**Films with (110) faces: ionisation energy, electron affinity and band gap**

The following table collects the calculated ionisation energy, electron affinity and band gap of 10 films with (110) faces. The calculations were carried out in GPAW at the HSE06@PBE level. Structural relaxation preceded the calculations and was carried out with PBEsol.

| crystal | crystal structure | film | ionisation energy (eV) | electron affinity (eV) | band gap (eV) |
|---|---|---|---|---|---|
| ZrPdSn(110) | half-Heusler | 4.5 Å | 4.203 | 3.5 | 0.717 |
| AlGaInP3(110) | C222_1 | 10.6 Å | 5.511 | 4.1 | 1.389 |
| SiSn(110) | zinc blende | 8.5 Å, H-capped | 4.870 | 3.1 | 1.762 |
| BeTe(110) | zinc blende | 9.9 Å | 5.625 | 3.4 | 2.206 |
| GeO2(110) | C222_1 | 13.2 Å | 8.296 | 5.9 | 2.390 |
| CdS(110) | zinc blende | 6.2 Å | 6.511 | 3.8 | 2.683 |
| C(110) | diamond | 6.3 Å, H-capped | 3.889 | 0.9 | 3.023 |
| AlN(110) | zinc blende | 18.6 Å | 6.627 | 2.5 | 4.093 |
| LuNbO4(110) | I4_1/amd | 7.6 Å | 8.707 | 3.1 | 5.623 |
| SiO2(110) | rutile | 11.8 Å | 9.345 | 3.4 | 5.944 |

With respect to the ionisation energy, the extremes are SiO2(110) at 9.345 eV and C(110) at 3.889 eV. Crystals with a higher ionisation energy tend to have a larger band gap as well. Of AlGaInP3(110) and C(110), it is AlGaInP3(110) that has the higher ionisation energy (5.511 eV, against 3.889 eV for C(110)). Its band gap, however, is smaller: 1.389 eV against 3.023 eV. The 3 crystals that contain oxygen have a mean ionisation energy of 8.783 eV. For the remaining crystals the mean is 5.319 eV.